For 14 films with (100) faces I ran revPBE calculations in VASP 6.6.1. The table gives the resulting work function and density of states near the Fermi level. The structures were relaxed beforehand with PBE.

| crystal | crystal structure | film | work function (eV) | DOS within 0.2 eV of the Fermi level (states/eV per atom) |
|---|---|---|---|---|
| LaScTe(100) | P4/nmm | 11.1 Å | 2.93 | 1.131 |
| FeNi(100) | C2/m | 16.5 Å | 4.66 | 0.985 |
| TiTaSiGe(100) | Pmn2_1 | 5.2 Å | 4.29 | 0.901 |
| Nb2AsP(100) | Imm2 | 5.1 Å | 4.44 | 0.811 |
| CoPtGe2(100) | Pmn2_1 | 7.2 Å | 4.49 | 0.752 |
| CoIrSiGe(100) | P2_1 | 13.9 Å | 4.43 | 0.696 |
| SrCoAgAs2(100) | P4/nmm | 8.7 Å | 3.66 | 0.685 |
| NiGe(100) | Pnma | 5.4 Å | 4.35 | 0.674 |
| WAs2(100) | C2/m | 16.0 Å | 4.50 | 0.588 |
| Sr2LaTaAs4(100) | C2/m | 7.1 Å | 1.88 | 0.555 |
| ZnAuGe2(100) | Pmn2_1 | 4.0 Å | 4.06 | 0.481 |
| NiSi(100) | Pnma | 13.0 Å | 4.76 | 0.455 |
| Cu3Sn(100) | Pmmn | 8.7 Å | 4.42 | 0.312 |
| Pt2SiGe(100) | Pmma | 7.5 Å | 4.80 | 0.282 |

The work function is largest for Pt2SiGe(100), with 4.80 eV, and smallest for Sr2LaTaAs4(100), with 1.88 eV. In this table the work function does not follow the density of states near the Fermi level in any clear way.